# Point defects in crystals that contain oxygen: calculated maximum gap near the Fermi level and defect formation energy

Below, 7 point defects in crystals that contain oxygen are listed together with their maximum gap near the Fermi level and defect formation energy, which were obtained from PBEsol calculations in GPAW.

| crystal | crystal structure | defect | max. gap near the Fermi level (eV) | defect formation energy (eV) |
|---|---|---|---|---|
| ZrHfSe2O2 | Pmm2 | H interstitial, cell of 25 atoms | 0.8 | −0.4 |
| WO3 | P2_1/c | W vacancy (site 1 of 2), cell of 31 atoms | 0.7 | 3.0 |
| Ba2HfTiO6 | Fm-3m | Ba vacancy, cell of 29 atoms | 2.4 | 8.9 |
| ZnAlInO4 | Imma | In vacancy, cell of 27 atoms | 2.0 | 7.9 |
| Mg2ZnO3 | Immm | Zn-on-Mg antisite, +1.5% biaxial strain in the (001) plane, cell of 30 atoms | 2.4 | 2.8 |
| ZrTiO4 | Pnc2 | Ti vacancy, cell of 23 atoms | 2.3 | 15.8 |
| Ba2LaTaO6 | C2/m | La-on-Ba antisite, cell of 30 atoms | 3.7 | 0.6 |

Across these crystals, the maximum gap near the Fermi level gives no clear indication of the defect formation energy. For the La-on-Ba antisite in Ba2LaTaO6 a maximum gap near the Fermi level of 3.7 eV was obtained, the largest in the set, and for the W vacancy in WO3 one of 0.7 eV, the smallest.

The energies listed are those of neutral defects, with the atoms added or removed taken from or given to the pure elements.